# Surface energy, maximum atomic spin moment and work function calculated for films with (100) faces

Using Quantum ESPRESSO with PBE, we computed the surface energy, maximum atomic spin moment and work function of 8 films with (100) faces, and the table reports the results.

```
crystal       crystal structure    film  surface energy (J/m²)  max. spin moment of an atom (μB)  work function (eV)
CrFeBP(100)              Pmn2_1   5.1 Å                    1.7                             1.937                4.79
Co6Pd(100)                 C2/m   4.2 Å                    2.1                             1.949                4.64
CoNiPd(100)                I4mm   3.9 Å                    2.0                             2.028                4.49
YFeAsS(100)              P4/nmm   8.9 Å                    0.3                             2.077                4.49
Fe2SiGe(100)               P2_1   4.6 Å                    1.4                             2.079                4.50
YMnAs2(100)              P4/nmm   5.8 Å                    1.2                             2.832                3.95
FeNi(100)                  C2/m  16.4 Å                    2.1                             2.850                4.90
Mn2GaSi(100)             Pmn2_1   3.8 Å                    1.2                             2.886                4.49
```

In general, the work function is larger where the surface energy is higher, with some exceptions. An example that departs from the trend is CoNiPd(100). Its surface energy of 2.0 J/m² lies above the 1.4 J/m² of Fe2SiGe(100), yet its work function is smaller: 4.49 eV against 4.50 eV. The largest work function in the table belongs to FeNi(100) (4.90 eV), and the smallest to YMnAs2(100) (3.95 eV). The 4 crystals that contain iron have a mean work function of 4.67 eV, the others one of 4.39 eV.